Calculated band gaps of crystals of space group Cm

The data set covers 11 crystals of space group Cm. Their band gaps are computed values, from LDA calculations run in GPAW. All structures were relaxed with PBEsol in an earlier step, and were not relaxed again for these calculations. Mean atomic masses are included for reference and are derived from the formulae, not from the calculations. Calculations of this kind cannot tell whether every crystal listed here can be made. Some are known only as theoretical structures.

| crystal | band gap (eV) | mean atomic mass (u) |
|---|---|---|
| CdSiO3 | 0.80 | 38 |
| Sc2AlGa3P3N3 | 1.28 | 38 |
| AlGaIn3As5 | 0.00 | 82 |
| Ga2In3N5 | 0.19 | 55 |
| In2CdSnSb4 | 0.00 | 118 |
| AlGaB2N4 | 4.01 | 22 |
| Ca2Si2As3Br3 | 0.00 | 60 |
| Ge2BiSbTe2Se3 | 0.00 | 108 |
| Y3Sc2GaN6 | 0.62 | 43 |
| Ga3AsP2 | 1.18 | 58 |
| In6Sb2AsP3 | 0.00 | 92 |

In most cases, the entries with a higher mean atomic mass are those with a smaller band gap. The trend does not hold for Ga3AsP2 and Y3Sc2GaN6. Although Ga3AsP2 has the higher mean atomic mass of the two (58 u versus 43 u), its band gap of 1.18 eV is larger than that of Y3Sc2GaN6 (0.62 eV).